Computed elastic constant C11, density, elastic constant C12 and mean nearest-neighbour distance of selected crystals that contain zinc

For 6 crystals that contain zinc, the elastic constant C11, density, elastic constant C12 and mean nearest-neighbour distance were calculated with PBEsol using VASP, and the results are collected in the table below.

```
crystal     structure  C11 (GPa)  density (g/cm³)  C12 (GPa)  mean nearest-neighbour distance (Å)
Mg2ZnN2        I4/mmm     247.81            3.980         20                               1.9590
ZnFe3      Cu3Au type     162.08            8.419        132                               2.5325
MgZnCd2O4        P3m1     140.04            5.612         88                               2.0414
ZnAg3      Cu3Au type     139.24           10.100        105                               2.8278
Ca3ZnSe4        Pm-3m     118.46            4.356         23                               2.8803
Zn2GaCuS4       I-42m     112.39            4.340         68                               2.2892
```

- On the whole, the elastic constant C12 is higher where the density is higher.
- The trend does not hold everywhere. Compare ZnAg3 and ZnFe3, with a density of 10.100 g/cm³ and 8.419 g/cm³ respectively. Although ZnAg3 has the higher density, its elastic constant C12 of 105 GPa is lower than the 132 GPa found for ZnFe3.
- The density hardly distinguishes Ca3ZnSe4 from Zn2GaCuS4, with 4.356 g/cm³ against 4.340 g/cm³. The elastic constant C12, by contrast, is 23 GPa for Ca3ZnSe4 and 68 GPa for Zn2GaCuS4.
- Of the crystals in the table, ZnAg3 has the highest density (10.100 g/cm³) and Mg2ZnN2 the lowest density (3.980 g/cm³).